A table of crystals of space group P6_3/mmc with their elastic constant C33, Young's modulus and mean nearest-neighbour distance

We calculated the elastic constant C33, Young's modulus and mean nearest-neighbour distance for 8 crystals of space group P6_3/mmc with r2SCAN+rVV10 in VASP 6.6.1. The results are given in the table.

```
crystal  C33 (GPa)  Young's modulus (GPa)  mean nearest-neighbour distance (Å)
WO2           66.2                    175                                2.037
WSe2          48.3                     91                                2.529
BP            28.0                    121                                1.847
MoSe2         47.3                     84                                2.531
WS2           50.8                    106                                2.405
WTe2          44.1                     77                                2.721
MoTe2         43.4                     71                                2.724
MoS2          51.1                     98                                2.403
```

- Reading down the column, we found the largest mean nearest-neighbour distance for MoTe2 (2.724 Å) and the smallest mean nearest-neighbour distance for BP (1.847 Å).
- When the crystals were compared by mean nearest-neighbour distance and by Young's modulus, a larger mean nearest-neighbour distance was mostly matched by a lower Young's modulus.
- For WO2 compared with BP, the tendency was reversed. The mean nearest-neighbour distance was 2.037 Å against 1.847 Å, while the Young's modulus was 175 GPa against 121 GPa, so WO2 had the larger mean nearest-neighbour distance and still the higher Young's modulus.